For 14 crystals of space group Fmmm that contain germanium, the density and mean nearest-neighbour distance were calculated in VASP 6.6.1 at the PBEsol level and are listed below.

| crystal | density (g/cm³) | mean nearest-neighbour distance (Å) |
|---|---|---|
| Pt6Si2Ge | 15.30 | 2.47 |
| MnHg2Ge2 | 10.39 | 2.48 |
| Hf3TiSi2Ge2 | 9.59 | 2.69 |
| LaNi2Ge2 | 7.90 | 2.53 |
| CuGe2 | 7.39 | 2.59 |
| HfTi3Si2Ge2 | 6.97 | 2.64 |
| FeSiGe | 6.73 | 2.44 |
| Sc2GeTe4 | 5.78 | 2.88 |
| ZrSi4GeSn2O16 | 5.40 | 1.86 |
| Al2Ge3 | 5.19 | 2.82 |
| Ti4Si3Ge | 4.99 | 2.62 |
| Ti8Si7Ge | 4.73 | 2.61 |
| SiGe | 3.71 | 2.39 |
| HfGeO4 | 3.38 | 1.80 |

Across these crystals, density shows no clear dependence on mean nearest-neighbour distance. Of all entries, Sc2GeTe4 has the largest mean nearest-neighbour distance at 2.88 Å, while HfGeO4 has the smallest at 1.80 Å. Similar mean nearest-neighbour distance does not guarantee similar density: Pt6Si2Ge (2.47 Å, 15.30 g/cm³) and FeSiGe (2.44 Å, 6.73 g/cm³) are a case in point.